## Density and volume per atom of crystals of space group P4/mbm

Calculated density and volume per atom for 15 crystals of space group P4/mbm (PBE, VASP). The column of mean atomic mass was worked out from the formulae, not calculated. Densities from PBE are usually slightly too low, since its volumes come out slightly too large.

```
crystal,mean atomic mass (u),density (g/cm³),volume per atom (Å³)
CaH3,10.78,1.06,16.91
B3N2,12.09,1.78,11.27
Na3Cl2,27.97,1.78,26.07
CaLiF3,20.80,3.13,11.04
Al2B2As,30.10,3.33,15.00
CuH2,21.85,3.82,9.51
CaSc2N2,31.60,3.85,13.62
Se,78.97,5.20,25.21
Ga2PdS2,62.00,5.55,18.55
TaI3,140.41,5.73,40.68
La2O,97.94,5.89,27.62
Ge2Sb2Se,93.55,6.52,23.81
NaTaO3,50.39,6.83,12.26
MoN2,41.32,7.96,8.62
Bi,208.98,9.12,38.04
```

The volume per atom broadly follows the mean atomic mass: a higher mean atomic mass usually comes with a larger volume per atom. Against the trend, MoN2 has a volume per atom of 8.62 Å³, smaller than the 16.91 Å³ of CaH3, even though its mean atomic mass of 41.32 u is higher than the 10.78 u of CaH3. The largest volume per atom in the table is that of TaI3 (40.68 Å³), the smallest that of MoN2 (8.62 Å³).